**Mean nearest-neighbour distance and surface energy of films that contain nickel**

The table lists the mean nearest-neighbour distance and surface energy of 12 films that contain nickel. All values were calculated with SevenNet-l3i5 in SevenNet.

```
crystal            crystal structure    film  mean nearest-neighbour distance (Å)  surface energy (J/m²)
HfNiSi2(100)                  Pmn2_1   3.9 Å                                2.414                   1.41
CrNiTe2(010)                    Imm2  11.4 Å                                2.634                   0.66
ScNiSb(110)             half-Heusler  19.2 Å                                2.629                   1.23
Fe2NiSi(110)                   F-43m   3.9 Å                                2.389                   1.51
FeNi(10-11)                     R-3m   4.3 Å                                2.384                   1.49
ZnNi(110)                     P4/mmm  11.5 Å                                2.504                   1.45
CaZrNi2Sb2(11-20)                R3m   6.5 Å                                2.613                   1.03
YNi(010)                        Pnma   4.1 Å                                2.582                   1.03
NiRuSiGe(001)                   P2_1   9.5 Å                                2.354                   1.23
TaNi3(100)                      Pmmn   6.3 Å                                2.523                   1.65
NiIrSi4(11-20)                  R-3m   5.9 Å                                2.366                   1.24
Ni2SiGe(001)                  P2_1/m  17.0 Å                                2.314                   0.99
```

In this set, the surface energy does not follow the mean nearest-neighbour distance in any clear way. Of all entries, CrNiTe2(010) shows the largest mean nearest-neighbour distance (2.634 Å). The smallest mean nearest-neighbour distance belongs to Ni2SiGe(001) (2.314 Å).